### Crystals that contain aluminium: Fermi velocity and density of states near the Fermi level

The table lists the Fermi velocity and density of states near the Fermi level of 8 crystals that contain aluminium, calculated with optB88-vdW in VASP. Prior to these calculations, all structures were relaxed using PBEsol.

```
crystal   structure  mean Fermi velocity (×10⁵ m/s)  DOS within 0.2 eV of the Fermi level (states/eV per atom)
AlRuN2        P-4m2                             2.4                                                       0.69
Cr2Al        I4/mmm                             2.8                                                       0.84
MnAl2Co      P4/mmm                             3.2                                                       0.65
TiAlN2        P-4m2                             3.0                                                       0.57
AlInBi2        Amm2                             9.6                                                       0.36
AlWAs          I4mm                             4.2                                                       0.15
TiAlCoRh       P4mm                             2.6                                                       0.64
AlInAs2        Amm2                             6.5                                                       0.51
```

The table shows density of states near the Fermi level and Fermi velocity moving in opposite directions: where the density of states near the Fermi level is higher, the Fermi velocity is mostly lower. The tendency does not hold for Cr2Al compared with AlRuN2. Although the density of states near the Fermi level of Cr2Al is higher, 0.84 states/eV per atom as opposed to 0.69 states/eV per atom, its Fermi velocity of 2.8 ×10⁵ m/s is higher than the 2.4 ×10⁵ m/s of AlRuN2. The highest density of states near the Fermi level in the table belongs to Cr2Al (0.84 states/eV per atom). The lowest belongs to AlWAs (0.15 states/eV per atom).